Calculated shear modulus, elastic constant C33, bulk modulus and elastic constant C13 for crystals that contain scandium

The table lists shear modulus, elastic constant C33, bulk modulus and elastic constant C13 for 12 crystals that contain scandium. All values were calculated with PET-OMat-S in UPET 0.3.1. The calculations say nothing about whether all these crystals can be made. Several are hypothetical.

```
crystal      structure  shear modulus (GPa)  C33 (GPa)  bulk modulus (GPa)  C13 (GPa)
LaSc2N3          P-3m1                  100      343.6                 155         87
Y2ScInN4          R-3m                   97      311.7                 163         83
ScV2IN2          P-6m2                   75      258.6                 112         43
ScCrFeCoO6          R3                   91      255.4                 184        124
ScTaMn4          P-6m2                   45      236.7                 168        125
ScGaB2O6           R-3                   92      233.3                 171         91
ScGe3B3            R3m                   21      220.1                  87         40
Sc3Al2GaN6        P3m1                   64      209.9                 154        114
ScCo         CsCl type                   54      182.6                 114         80
Sc2Pd2Pb        P4/mbm                   37      139.2                  93         60
Sc4Te3            R-3m                   26       85.9                  58         50
Sc2Mn2N3Cl3      P-6m2                   22       45.2                  52         19
```

ScTaMn4 has the highest elastic constant C13 in the table, 125 GPa. Sc2Mn2N3Cl3 has the lowest elastic constant C13, 19 GPa. Elastic constant C13 and bulk modulus tend to rise together. Where the elastic constant C13 is higher, the bulk modulus is mostly higher. Compare Sc3Al2GaN6 with Y2ScInN4. Sc3Al2GaN6 has the higher elastic constant C13 (114 GPa against 83 GPa), but its bulk modulus is lower (154 GPa against 163 GPa).